### Calculated distance to the site's neighbours, gap between filled and empty levels and change in volume per atom of sulfur-doped crystals that contain oxygen

We begin with a table of 6 sulfur-doped crystals that contain oxygen. It shows the distance to the site's neighbours, gap between filled and empty levels and change in volume per atom of each crystal, calculated in VASP with PBEsol.

```
crystal    crystal structure                     defect  mean distance to neighbours (Å)  gap between filled and empty levels (eV)  change in volume (%)
TaNO                  P2_1/c  S-doped, cell of 24 atoms                             2.34                                      0.00                  4.68
Sr2TaAlO6              Fm-3m  S-doped, cell of 40 atoms                             2.23                                      3.03                  3.65
Ca6PtO8                Fm-3m  S-doped, cell of 60 atoms                             2.52                                      1.82                  2.46
CaWO4                 I4_1/a  S-doped, cell of 24 atoms                             2.21                                      2.76                  5.66
ZnCdO2                  P3m1  S-doped, cell of 36 atoms                             2.36                                      0.03                  2.59
Ca3SiO5                  R3m  S-doped, cell of 27 atoms                             2.10                                      3.62                  5.08
```

- In most cases, a crystal whose gap between filled and empty levels is larger has a distance to the site's neighbours that is smaller.
- The trend does not hold for S-doped Ca6PtO8 and S-doped TaNO. Although the gap between filled and empty levels of S-doped Ca6PtO8 is larger (1.82 eV compared with 0.00 eV), its distance to the site's neighbours of 2.52 Å is larger than the 2.34 Å of S-doped TaNO.
- Averaged over the 3 crystals that contain calcium, the gap between filled and empty levels comes to 2.73 eV, compared with 1.02 eV for the others.
- Among these crystals, the gap between filled and empty levels is largest for S-doped Ca3SiO5 and smallest for S-doped TaNO, with values of 3.62 eV and 0.00 eV respectively.